# Density and volume per atom for a set of crystals of two elements

This table covers 12 crystals of two elements. The columns give density and volume per atom, calculated with AM05 using VASP. The mean atomic mass column is derived from the formula alone.

```
crystal           density (g/cm³)  volume per atom (Å³)  mean atomic mass (u)
SiC (WC type)                 3.8                  8.87                 20.05
AlN (P6_3/mmc)                3.5                  9.76                 20.49
TiSi2 (fluorite)              3.4                 16.80                 34.68
AlFe3 (Fm-3m)                 7.1                 11.34                 48.63
NbC (WC type)                 7.6                 11.45                 52.46
Ge3C (P-3m1)                  5.5                 17.35                 57.48
GaCo (CsCl type)              9.4                 11.42                 64.33
CdS (rock salt)               6.0                 19.87                 72.23
GeSn (P2_1)                   6.3                 25.16                 95.67
GaSb (rock salt)              6.9                 23.05                 95.74
PtSb (NiAs type)             12.9                 20.46                158.42
FePt3 (P4/mmm)               18.7                 14.20                160.27
```

The highest density belongs to FePt3. The lowest belongs to TiSi2. Crystals with a higher density mostly have a higher mean atomic mass as well. One exception involves AlFe3 and CdS. Of the two, AlFe3 has the higher density, 7.1 g/cm³ to 6.0 g/cm³. Its mean atomic mass, at 48.63 u, is lower than the 72.23 u of CdS. Despite its heavier atoms, CdS has the lower density. Its volume per atom is 19.87 Å³, while that of AlFe3 is 11.34 Å³. The extra volume outweighs the extra mass.